The table lists the density of states near the Fermi level and work function of 8 films with (010) faces, calculated with PBEsol in VASP.

| crystal | crystal structure | film | DOS within 0.2 eV of the Fermi level (states/eV per atom) | work function (eV) |
|---|---|---|---|---|
| Zr3HfNbN5(010) | Imm2 | 6.8 Å | 0.37 | 2.414 |
| ZrRuSi2(010) | Pmc2_1 | 7.1 Å | 0.85 | 3.022 |
| ZrWSi2(010) | Pmc2_1 | 14.9 Å | 0.68 | 3.520 |
| SrAl2Ga2(010) | Imm2 | 8.9 Å | 0.44 | 3.796 |
| ZrTiMo2C4(010) | C2/m | 7.7 Å | 0.55 | 3.840 |
| TiSi(010) | Pnma | 10.9 Å | 0.56 | 4.003 |
| W3Si4Ge2(010) | C2/m | 9.2 Å | 0.53 | 4.524 |
| Co3PdPt2O6(010) | C2/m | 8.4 Å | 0.52 | 4.630 |

Co3PdPt2O6(010) tops the table in work function with 4.630 eV, while Zr3HfNbN5(010) is at the bottom with 2.414 eV. There is no clear link between work function and density of states near the Fermi level here. The 4 crystals that contain zirconium have a mean work function of 3.199 eV, the others one of 4.238 eV.